### Calculated volume per atom and band gap for crystals of space group Cm that contain oxygen

The volume per atom and band gap shown here were obtained from PBEsol calculations in VASP 6.6.1 for 14 crystals of space group Cm that contain oxygen.

| crystal | volume per atom (Å³) | band gap (eV) |
|---|---|---|
| AlGaIn2S5O | 18.9 | 0.7 |
| Zn2CdSn3O6 | 16.8 | 1.1 |
| Ba2Zr3HfSn2O12 | 14.5 | 2.9 |
| CaVAsO6 | 14.5 | 2.2 |
| Lu2NbAlO7 | 14.1 | 4.1 |
| LaScNb2O8 | 13.2 | 2.9 |
| LaLu5ScAlO12 | 13.0 | 3.8 |
| Mg3MnZnCdO6 | 12.7 | 0.0 |
| TiNb2VO8 | 12.5 | 0.0 |
| Sc4HfSi2GeO14 | 12.4 | 4.4 |
| HfTiNb2O8 | 12.4 | 0.0 |
| CdCu3O4 | 12.0 | 0.0 |
| MgAlGaO4 | 9.9 | 3.1 |
| FeHO2 | 9.0 | 0.0 |

Across the table, the band gap did not follow the volume per atom in any clear way.